Calculated values of formation energy and minimum direct gap are given below for 14 crystals that contain gallium. All were obtained with PBEsol+D3 in GPAW.

| crystal | formation energy (eV/atom) | minimum direct gap (eV) |
|---|---|---|
| GaIn3H12 (R-3m) | 0.2738 | 1.828 |
| Al3GaH12 (R-3m) | 0.0482 | 3.063 |
| AlGaSbAs (R3m) | −0.2259 | 0.483 |
| Ga2AsP (C2/m) | −0.2281 | 0.626 |
| Ga3As2P (I-4m2) | −0.3282 | 0.896 |
| Ga2AsP (R3m) | −0.3414 | 1.000 |
| Ga3AsP2 (P3m1) | −0.3554 | 1.218 |
| Ga6AsP5 (P3m1) | −0.3635 | 1.020 |
| AlGa2As2P (Imm2) | −0.3807 | 1.348 |
| GaB2PN2 (I-4m2) | −0.3971 | 0.749 |
| Ga2TeSe (P3m1) | −0.4139 | 0.266 |
| Ga2TeSe (R3m) | −0.4153 | 0.247 |
| GaInSe2 (P-3m1) | −0.5116 | 0.417 |
| GaInSe2 (R3m) | −0.5131 | 0.305 |

The formation energy is highest for GaIn3H12, with 0.2738 eV/atom, and lowest for GaInSe2 (R3m), with −0.5131 eV/atom. Crystals with a higher formation energy tend to have a larger minimum direct gap as well, though not without exceptions.

The tendency does not hold for AlGaSbAs compared with AlGa2As2P. With formation energy values of −0.2259 eV/atom and −0.3807 eV/atom, their minimum direct gaps are 0.483 eV and 1.348 eV, so the minimum direct gap of AlGaSbAs is smaller. Among the 4 crystals that contain selenium, the formation energy averages −0.4635 eV/atom, against −0.2298 eV/atom among the others.